Listed here are 10 crystals of space group R3m together with their minimum direct gaps, which were computed with WC using FLEUR. Before these calculations, all structures were relaxed with r2SCAN. The mean atomic mass listed in the table is not a result of the calculations but follows directly from the chemical formula.

```
crystal     minimum direct gap (eV)  mean atomic mass (u)
CdTe                          0.545                   120
CsGeI3                        0.905                   117
RbGeI3                        0.882                   108
KGeI3                         1.018                    98
NaGeI3                        1.032                    95
MgZnTe2                       1.228                    86
GeSnSeS                       0.354                    76
InGaZnO4                      1.200                    45
Sc2AlIn2N5                    2.148                    42
ScZnGaO4                      2.375                    35
```

There is a general tendency for the mean atomic mass to be lower in crystals whose minimum direct gap is larger. CsGeI3 and GeSnSeS go against this: CsGeI3 has the larger minimum direct gap of the two (0.905 eV against 0.354 eV), yet its mean atomic mass is higher (117 u against 76 u). The minimum direct gap ranges from 0.354 eV for GeSnSeS up to 2.375 eV for ScZnGaO4.